## Table of maximum gap near the Fermi level and substitution energy for gallium-doped crystals

For 10 gallium-doped crystals, maximum gap near the Fermi level and substitution energy were computed with PBE, using VASP, and are collected below.

```
crystal	crystal structure	defect	max. gap near the Fermi level (eV)	substitution energy (eV)
Si3GeO8	Cmmm	Ga-doped, cell of 24 atoms	3.277	4.23
AlAs	zinc blende	Ga-doped, cell of 54 atoms	1.496	0.31
Ge3N4	I-43d	Ga-doped, cell of 28 atoms	1.483	0.52
Mg3ZnO4	Cmmm	Ga-doped, cell of 32 atoms	2.605	1.44
MgZn2O3	Imm2	Ga-doped, cell of 30 atoms	1.338	-0.09
Sn3Se4S2	–	Ga-doped, sheet, cell of 27 atoms	0.655	0.65
Mg5Zn3O8	C2/m	Ga-doped, cell of 32 atoms	2.063	1.05
In2CS	R3m	Ga-doped, cell of 52 atoms	0.394	-0.50
GeSn3O8	Cmmm	Ga-doped, cell of 24 atoms	0.898	1.27
Si3Sn	R3	Ga-doped, cell of 24 atoms	0.235	0.01
```

Ga-doped Si3GeO8 has the highest substitution energy of the set, 4.23 eV, while the lowest substitution energy is that of Ga-doped In2CS, −0.50 eV. On the whole, maximum gap near the Fermi level and substitution energy rise together. Where the maximum gap near the Fermi level is larger, the substitution energy is mostly higher too.

An exception is Ga-doped AlAs against Ga-doped GeSn3O8. Its maximum gap near the Fermi level is larger (1.496 eV against 0.898 eV), yet its substitution energy is lower (0.31 eV against 1.27 eV). Among the 3 crystals that contain germanium, the mean substitution energy comes to 2.01 eV, while the others have a mean of 0.41 eV.

For the defect energies, atoms are exchanged with the pure elements and the defects are neutral.